# Computed work function, density of states near the Fermi level and surface energy across films with (001) faces

The work function, density of states near the Fermi level and surface energy of 9 films with (001) faces were computed in Quantum ESPRESSO 7.5 at the PBE level and are listed here.

| crystal | crystal structure | film | work function (eV) | DOS within 0.2 eV of the Fermi level (states/eV per atom) | surface energy (J/m²) |
|---|---|---|---|---|---|
| W(001) | bcc | 4.8 Å | 4.2 | 1.95 | 4.2 |
| CoWP(001) | Pnma | 10.1 Å | 4.3 | 0.65 | 2.4 |
| Nb(001) | bcc | 21.5 Å | 3.6 | 1.35 | 2.3 |
| HfNi(001) | Cmcm | 6.1 Å | 3.9 | 1.05 | 2.1 |
| Ti3Al2Ga(001) | P2/m | 20.8 Å | 4.4 | 1.02 | 1.7 |
| TiC(001) | rock salt | 8.7 Å | 4.4 | 0.16 | 1.7 |
| PdSi(001) | Pnma | 12.4 Å | 4.6 | 0.47 | 1.5 |
| Cu(001) | fcc | 10.9 Å | 4.6 | 0.30 | 1.5 |
| AuSn4(001) | Ccce | 10.0 Å | 4.3 | 0.46 | 0.4 |

In most pairs, the crystal with the larger work function has the lower density of states near the Fermi level. Compare Ti3Al2Ga(001) with AuSn4(001): the work function is 4.4 eV against 4.3 eV, while the density of states near the Fermi level is 1.02 states/eV per atom against 0.46 states/eV per atom, so Ti3Al2Ga(001) has the higher density of states near the Fermi level despite the larger work function.